# Minimum direct gaps in a set of crystals of two elements

I calculated the minimum direct gaps of 14 crystals of two elements with PBEsol in VASP and list the results in the table below. All structures were relaxed with PBE prior to the calculations reported here. Unlike the other columns, the mean atomic mass requires no calculation and is derived from the formula alone.

```
crystal            mean atomic mass (u)  minimum direct gap (eV)
NiO (NiAs type)                    37.3                    0.576
SnO2 (rutile)                      50.2                    0.648
In2O3 (Pbcn)                       55.5                    0.726
Si13Ge3 (Cm)                       36.4                    0.759
Li3Bi (P6_3/mmc)                   57.4                    0.783
GeO2 (Pbcn)                        34.9                    1.447
TiO2 (rutile)                      26.6                    1.774
Ga2O3 (C2/m)                       37.5                    1.956
SiC (P-6m2)                        20.0                    2.648
AlN (zinc blende)                  20.5                    3.875
SiC (zinc blende)                  20.0                    4.423
HfO2 (Pca2_1)                      70.2                    4.500
HfO2 (P4_2/nmc)                    70.2                    4.605
SiO2 (C222_1)                      20.0                    5.442
```

Sorting the crystals by minimum direct gap reveals no clear pattern in the mean atomic mass. I find the largest minimum direct gap for SiO2 and the smallest for NiO, at 5.442 eV and 0.576 eV respectively. For SiC (zinc blende) and HfO2 (Pca2_1), the mean atomic masses (20.0 u and 70.2 u) differ clearly, although the minimum direct gaps (4.423 eV and 4.500 eV) are nearly the same.